# Calculated mean nearest-neighbour distance and density of states near the Fermi level of films that contain titanium

The table lists the mean nearest-neighbour distance and density of states near the Fermi level of 12 films that contain titanium, all calculated with LDA in CP2K.

```
crystal         crystal structure                    film  mean nearest-neighbour distance (Å)  DOS within 0.2 eV of the Fermi level (states/eV per atom)
ScTiN2(010)                  Pmmn                   8.8 Å                                2.068                                                      0.196
TiAl2(001)               I4_1/amd                  17.9 Å                                2.678                                                      0.413
Ti5VN6(100)                  C2/m                  18.8 Å                                2.032                                                      0.447
TiMo2S4(010)                 C2/m                   4.7 Å                                2.316                                                      0.448
ZrTiMo2C4(010)               C2/m                   6.2 Å                                2.043                                                      0.528
TiAl4(001)                   C2/m                  10.2 Å                                2.666                                                      0.615
TiSi2(001)                   Cmcm                   3.6 Å                                2.420                                                      0.703
ZrTiSi2(100)               Pmn2_1                   3.7 Å                                2.486                                                      0.733
Ti5Cu2Si3(010)                  –  9 Å, Cu at the surface                                2.428                                                      0.888
TiCoSi(100)                  Pnma                  12.1 Å                                2.306                                                      0.891
TiCu(001)                  P4/nmm                  17.5 Å                                2.536                                                      0.913
ZrTiN(100)                 Pmn2_1                   6.4 Å                                2.014                                                      1.006
```

The density of states near the Fermi level varies from crystal to crystal without any evident link to the mean nearest-neighbour distance. Of all entries, ZrTiN(100) shows the highest density of states near the Fermi level (1.006 states/eV per atom), while ScTiN2(010) shows the lowest (0.196 states/eV per atom). The mean nearest-neighbour distance hardly separates TiMo2S4(010) from TiCoSi(100), at 2.316 Å and 2.306 Å, while the density of states near the Fermi level does, at 0.448 states/eV per atom and 0.891 states/eV per atom. Of the crystals in the table, 4 contain silicon. Their mean density of states near the Fermi level is 0.804 states/eV per atom, against 0.571 states/eV per atom for the remainder.